The band gaps shown here for 9 crystals of space group C2 were obtained by calculation, with LDA as the method and FLEUR MaX-R8.1 as the program. The structures used here were not relaxed with the same method. They had been relaxed earlier with r2SCAN. The mean atomic mass is not a calculated result. It follows directly from the formula.

\begin{tabular}{lrr}
\hline
crystal & mean atomic mass (u) & band gap (eV) \\
\hline
AlIn3Sb2As2 & 95.6 & 0.00 \\
Ta2Nb2AsP3 & 89.4 & 0.00 \\
Ta3NbN4 & 86.5 & 0.45 \\
Al2Au2SeS3 & 77.9 & 1.71 \\
TaNb3P4 & 72.9 & 0.00 \\
InPSe2S2 & 61.3 & 1.69 \\
Al2Ag2SeS3 & 55.6 & 1.55 \\
GaPSe2S2 & 53.8 & 1.70 \\
La3Y3Nb2O14 & 49.7 & 2.89 \\
\hline
\end{tabular}

The mean band gap is 0.15 eV for the 3 crystals that contain tantalum and 1.59 eV for all the others. As a rule, though not a strict one, the crystals with a higher mean atomic mass are those with a smaller band gap. Al2Au2SeS3 does not fit this tendency: its mean atomic mass is higher than that of Al2Ag2SeS3 (77.9 u against 55.6 u), yet its band gap is larger (1.71 eV against 1.55 eV). We see the same kind of departure with Ta3NbN4 and TaNb3P4. Here the mean atomic mass is higher for Ta3NbN4 (86.5 u) than for TaNb3P4 (72.9 u), and still the band gap of Ta3NbN4 is larger, at 0.45 eV as opposed to 0.00 eV for TaNb3P4.

With LDA, the calculated band gaps tend to come out smaller than the measured values.